Here we gather the calculated ionisation energy, band gap and electron affinity of 9 films with (111) faces. Every value was obtained with r2SCAN using VASP 6.6.1.

\begin{tabular}{lrrrrr}
\hline
crystal & crystal structure & film & ionisation energy (eV) & band gap (eV) & electron affinity (eV) \\
\hline
C(111) & diamond & 6.2 Å, H-capped & 3.852 & 3.32 & 0.53 \\
Na2S(111) & antifluorite & 7.5 Å & 4.177 & 2.97 & 1.20 \\
Ba2Si(111) & antifluorite & 4.6 Å & 2.107 & 0.39 & 1.72 \\
Si(111) & diamond & 15.7 Å, H-capped & 4.877 & 1.11 & 3.76 \\
Sn(111) & diamond & 7.6 Å, H-capped & 4.813 & 0.51 & 4.31 \\
Ag2O(111) & Pn-3m & 8.1 Å & 5.158 & 0.72 & 4.44 \\
Rb2PtI6(111) & Fm-3m & 12.9 Å & 5.717 & 0.87 & 4.85 \\
K2PtBr6(111) & Fm-3m & 11.5 Å & 6.537 & 1.56 & 4.98 \\
Rb2PdCl6(111) & Fm-3m & 5.7 Å & 7.049 & 1.80 & 5.25 \\
\hline
\end{tabular}

No clear trend emerges when the band gap is set against the electron affinity for the crystals listed here. The two ends of the table in band gap are C(111), with 3.32 eV, and Ba2Si(111), with 0.39 eV, the former having the largest band gap and the latter the smallest band gap.